Crystals that contain selenium: volume per atom and density

Table below has 16 crystals that contain selenium. Columns: volume per atom and density. All values calculated with PET-MAD-S 1.6 in UPET.

| crystal | structure | volume per atom (Å³) | density (g/cm³) |
|---|---|---|---|
| In2AuBiSe2 | I-4m2 | 30.806 | 7.1 |
| La2Se3 | P-3m1 | 30.565 | 5.6 |
| Mg2TeSe | P3m1 | 29.883 | 3.5 |
| In2CdSe4 | I-42m | 29.092 | 5.4 |
| CdPb3Se4 | C2/m | 27.823 | 7.8 |
| TaBiSe4 | I4_1/a | 27.360 | 7.1 |
| TeSe | Cmcm | 27.263 | 6.3 |
| Zn2CdHgSe4 | Pmm2 | 25.823 | 6.1 |
| PbSeS | P4/nbm | 25.653 | 6.9 |
| Zn2CdSe3 | Imm2 | 24.589 | 5.4 |
| NbSe4 | P4/mcc | 23.034 | 5.9 |
| CdCu2SnSe2S2 | Fmm2 | 22.840 | 5.3 |
| VAg3Se4 | I-43m | 21.349 | 6.7 |
| NbPSe | Immm | 17.356 | 6.5 |
| CuBSe2 | I-42d | 16.916 | 5.7 |
| CuBSeS | P-4 | 15.463 | 5.0 |

In this table, density does not track volume per atom in any visible way. For density we take the mean atomic mass and divide it by the volume per atom. In u and Å³, the factor 1.6605 converts this to g/cm³. Average volume per atom: 18.406 Å³ over the 3 crystals that contain copper, 26.200 Å³ over all others. Volume per atom runs from 15.463 Å³ for CuBSeS up to 30.806 Å³ for In2AuBiSe2.